## Table of density, lattice parameter a and minimum direct gap for crystals of the CsCl type

Each row gives the calculated density, lattice parameter a and minimum direct gap for one of 6 crystals of the CsCl type. The calculations used MS2, run in GPAW 26.7.0.

```
crystal  density (g/cm³)   a (Å)  minimum direct gap (eV)
TlCl                 7.3  3.7998                    2.089
TlBr                 7.6  3.9542                    1.930
CsCl                 4.0  4.1316                    5.863
TlI                  7.5  4.1851                    2.075
CsBr                 4.4  4.3270                    5.237
CsI                  4.4  4.6126                    4.683
```

The density and the minimum direct gap broadly move in opposite directions across the table.